### Sheets that contain tin: layer spacing, band gap and mean nearest-neighbour distance

Here are 6 sheets that contain tin with their layer spacing, band gap and mean nearest-neighbour distance. Every value comes from a vdW-DF-C09 calculation in SIESTA.

```
crystal	form	layer spacing (Å)	band gap (eV)	mean nearest-neighbour distance (Å)
SnSeS	2 layers	5.8490	0.697	2.6510
Sn3Se2S4	2 layers	5.8481	0.815	2.6317
TaSnSe4	2 layers	5.9373	0.000	2.6120
SnO	4 layers	4.7598	0.259	2.2586
MgSn3O4	2 layers	4.5653	1.710	2.1029
MoSnO5	2 layers	6.8389	2.128	1.8863
```

Looking at layer spacing, the range runs from 4.5653 Å for MgSn3O4 up to 6.8389 Å for MoSnO5. In this table, layer spacing and band gap show no clear relation.